Band gap and longitudinal speed of sound computed for crystals that contain tin

For 10 crystals that contain tin, band gap and longitudinal speed of sound were calculated with PBEsol using the unnamed code. The results are given below.

| crystal | band gap (eV) | longitudinal speed of sound (km/s) |
|---|---|---|
| Si3Ge4SnC8 (Fmm2) | 1.51 | 8.66 |
| Si8SnC3 (Cm) | 0.32 | 8.45 |
| ZrGe2SnO8 (P-1) | 2.58 | 7.74 |
| Ba3ZrSn2O9 (P-3m1) | 2.82 | 6.41 |
| Sn3N4 (P31c) | 0.29 | 5.53 |
| Si5Sn3 (Pmm2) | 0.00 | 5.30 |
| SiGe2Sn (Pmm2) | 0.00 | 4.90 |
| AgPdSn (I4/mmm) | 0.00 | 4.03 |
| InNiAuSn (P3m1) | 0.00 | 3.85 |
| SnPb3S4 (Cmmm) | 0.00 | 3.80 |

On the whole, band gap follows longitudinal speed of sound. Entries with a higher longitudinal speed of sound mostly show a larger band gap. Compare Si3Ge4SnC8 (longitudinal speed of sound 8.66 km/s, band gap 1.51 eV) with Ba3ZrSn2O9 (longitudinal speed of sound 6.41 km/s, band gap 2.82 eV). Here the crystal with the higher longitudinal speed of sound has the smaller band gap.